I used VASP with HSE06+D3 to calculate the minimum direct gap and effective electron mass for 13 crystals that contain oxygen. The table gives the values I obtained.

```
crystal      structure  minimum direct gap (eV)  electron mass (mₑ)
CO2               Cmce                     8.76                0.71
CO2               Pnma                     8.44                0.73
CO2               Pbcn                     8.34                0.71
CSO                R3m                     6.37                1.47
SO2               Aea2                     5.18                2.78
H2C10SO2F4         P-1                     4.26                1.02
TeH2C10O2F4        P-1                     3.71                1.12
HgO               Pnma                     3.03                1.32
TiN2O6F2         P-3m1                     3.01                0.97
H4C9N2O           C2/m                     2.89                1.38
PH2C8OF3           P-1                     2.34                3.36
H5SeC9ClO          P-1                     1.92                4.97
H15C14SO           P-1                     1.66                2.49
```

The mean effective electron mass is 2.39 mₑ among the 6 crystals that contain hydrogen and 1.24 mₑ among those that do not. As far as I can see, the effective electron mass tends to be smaller where the minimum direct gap is larger, with some exceptions. I noticed at least one case that does not fit. With 6.37 eV, the minimum direct gap of CSO is larger than the 3.01 eV of TiN2O6F2, but the effective electron mass of CSO is larger, at 1.47 mₑ against 0.97 mₑ.